Calculated net spin moment per atom, density of states near the Fermi level and mean nearest-neighbour distance for films that contain aluminium

Below you will find 14 films that contain aluminium with their net spin moment per atom, density of states near the Fermi level and mean nearest-neighbour distance, all of them computed with PBEsol in the unnamed code.

\begin{tabular}{lrrrrr}
\hline
crystal & crystal structure & film & net moment per atom (μB) & DOS within 0.2 eV of the Fermi level (states/eV per atom) & mean nearest-neighbour distance (Å) \\
\hline
Al3Fe4(001) & – & 10 Å, Al at the surface & 1.11 & 0.7 & 2.459 \\
Y2Mn2AlSb(010) & Amm2 & 3.9 Å & 1.08 & 0.9 & 2.691 \\
Mn5Zn2Al3Co10(110) & – & 10 Å, Zn at the surface & 1.04 & 1.0 & 2.389 \\
MnAlGaCo(110) & – & 8 Å, Ga at the surface & 0.75 & 0.8 & 2.445 \\
MnAl2Co(110) & – & 8 Å, Al at the surface & 0.68 & 0.8 & 2.437 \\
AlCo3Ru2(001) & – & 12 Å, Al at the surface & 0.30 & 1.3 & 2.401 \\
Al4Co3Ni2Ru3(100) & P2/m & 12.1 Å & 0.24 & 1.0 & 2.443 \\
Al5Co4Ru(101) & P4/mmm & 11.2 Å & 0.18 & 0.6 & 2.429 \\
V4Al2Fe5Cu(101) & – & 11 Å, Cu at the surface & 0.09 & 0.8 & 2.409 \\
Al5CoRu4(110) & P4/mmm & 6.3 Å & 0.07 & 1.1 & 2.525 \\
Ti20Al9Ga6(0001) & – & 11 Å, Ga at the surface & 0.06 & 0.9 & 2.707 \\
Al6CoNiRu4(010) & Cmmm & 18.5 Å & 0.02 & 0.6 & 2.513 \\
Al3Fe2(001) & I4/mmm & 21.4 Å & 0.01 & 0.9 & 2.419 \\
TaAlCo2(110) & Heusler & 6.2 Å & 0.00 & 0.8 & 2.469 \\
\hline
\end{tabular}

Of all the crystals here, Al3Fe4(001) has the largest net spin moment per atom (1.11 μB), while TaAlCo2(110) has the smallest (0.00 μB). I don't see a clear connection between the mean nearest-neighbour distance and the net spin moment per atom in these results. The mean nearest-neighbour distance is almost the same for Mn5Zn2Al3Co10(110) and AlCo3Ru2(001), 2.389 Å and 2.401 Å, while the net spin moment per atom differs clearly, 1.04 μB against 0.30 μB.